**Computed maximum gap near the Fermi level and maximum atomic spin moment across point defects in crystals that contain magnesium**

Calculated values of maximum gap near the Fermi level and maximum atomic spin moment are given for 7 point defects in crystals that contain magnesium. The calculations used HLE17 in VASP. The crystal structures had been relaxed beforehand with r2SCAN.

```
crystal,crystal structure,defect,max. gap near the Fermi level (eV),max. spin moment of an atom (μB)
MgTe,wurtzite,"Na-doped, cell of 36 atoms",3.1,0.129
MgSe,R3m,"far pair of P dopants, cell of 24 atoms",2.9,0.366
MgTiO3,R3c,"Sb-doped, cell of 40 atoms",2.8,0.207
Mg2CdSe3,Cc,"P-doped, cell of 36 atoms",1.6,0.367
Mg6Se5S,C2/m,"Sb-doped, cell of 48 atoms",1.1,0.293
Mg2InAgTe4,I-42m,"Pb-doped, cell of 40 atoms",1.0,0.123
Mg3BN3,P4/mmm,"C-doped, cell of 56 atoms",0.5,0.349
```

The maximum atomic spin moment of P-doped Mg2CdSe3 is the largest in the table, at 0.367 μB, and that of Pb-doped Mg2InAgTe4 the smallest, at 0.123 μB. The maximum gap near the Fermi level does not follow the maximum atomic spin moment in any clear way here. The 3 crystals that contain selenium have a mean maximum atomic spin moment of 0.342 μB, against 0.202 μB for the others.